Table of distance to the site's neighbours and change in volume per atom for point defects in crystals that contain nitrogen

Listed below are the calculated distance to the site's neighbours and change in volume per atom of 11 point defects in crystals that contain nitrogen. All values come from PBE calculations carried out in Quantum ESPRESSO.

| crystal | crystal structure | defect | mean distance to neighbours (Å) | change in volume (%) |
|---|---|---|---|---|
| YIn3N4 | Pm-3m | O-doped, cell of 32 atoms | 2.4408 | 1.001 |
| TaMoN2 | P6_3/mmc | 25% O | 2.3493 | 2.264 |
| V2CN | P4/mmm | P-doped, cell of 32 atoms | 2.2888 | 3.757 |
| ScN | rock salt | 12.5% O | 2.2780 | -0.638 |
| Ge3N4 | P6_3/m | S-doped, cell of 28 atoms | 2.2735 | 5.973 |
| YScN2 | C2/m | 12.5% Ti | 2.2388 | -2.709 |
| Al2PN | P3m1 | 5.56% Cd | 2.2180 | 0.675 |
| NbN | NiAs type | Ta-doped, cell of 36 atoms | 2.2000 | 0.013 |
| GaAlN2 | P3m1 | 16.7% C | 2.0197 | 2.774 |
| SiGe5N8 | Pm | Ga-doped, cell of 28 atoms | 1.8892 | 0.962 |
| Si3N4 | P31c | O-doped, cell of 28 atoms | 1.8340 | 1.467 |

Knowing the change in volume per atom of a crystal in this table gives no clear indication of its distance to the site's neighbours. The change in volume per atom ranges from -2.709 % for YScN2 with 12.5% Ti to 5.973 % for S-doped Ge3N4.